Calculated ionisation energy, mean nearest-neighbour distance and minimum direct gap of films with (11-20) faces

Here we collect 14 films with (11-20) faces. For each one the table gives the ionisation energy, mean nearest-neighbour distance and minimum direct gap, calculated with r2SCAN using the unnamed plane-wave code.

| crystal | crystal structure | film | ionisation energy (eV) | mean nearest-neighbour distance (Å) | minimum direct gap (eV) |
|---|---|---|---|---|---|
| AlGa2AsP2(11-20) | P3m1 | 3.9 Å | 5.9 | 2.31 | 2.4 |
| ScZnGaO4(11-20) | R3m | 8.2 Å | 6.1 | 1.93 | 3.1 |
| GaCdSbSe(11-20) | R3m | 19.4 Å | 5.1 | 2.55 | 1.0 |
| ScAlMgO4(11-20) | R3m | 4.9 Å | 5.7 | 1.89 | 4.0 |
| CoAgO2(11-20) | R-3m | 7.1 Å | 4.8 | 1.91 | 0.3 |
| In4CdSb4S(11-20) | R3m | 4.5 Å | 5.1 | 2.69 | 1.7 |
| In2CS(11-20) | R3m | 9.6 Å | 4.8 | 2.25 | 0.5 |
| Pb5Te2Se2S(11-20) | R3m | 4.4 Å | 5.0 | 2.84 | 1.8 |
| BaSrO2(11-20) | – | 8 Å, Ba at the surface | 3.0 | 2.40 | 2.2 |
| Cs4CdAsP(11-20) | R3m | 6.2 Å | 1.6 | 3.06 | 0.7 |
| In3AsP2(11-20) | P3m1 | 8.5 Å | 5.3 | 2.55 | 1.5 |
| Sr2Au2AsP(11-20) | P-6m2 | 4.4 Å | 3.7 | 2.64 | 1.0 |
| Al2O3(11-20) | R-3c | 4.8 Å | 7.0 | 1.80 | 3.7 |
| Ga2In3As3P2(11-20) | R3m | 6.2 Å | 5.3 | 2.47 | 1.0 |

- The ionisation energy ranges from 1.6 eV for Cs4CdAsP(11-20) up to 7.0 eV for Al2O3(11-20).
- On the whole, a larger minimum direct gap goes with a higher ionisation energy in this table. Expect some exceptions.
- An example that breaks the pattern: BaSrO2(11-20) (minimum direct gap 2.2 eV, ionisation energy 3.0 eV) and GaCdSbSe(11-20) (minimum direct gap 1.0 eV, ionisation energy 5.1 eV). Although the minimum direct gap of BaSrO2(11-20) is larger, its ionisation energy is lower.
- Crystals that contain aluminium (3 of them) have a mean ionisation energy of 6.2 eV, whereas the other crystals average 4.5 eV.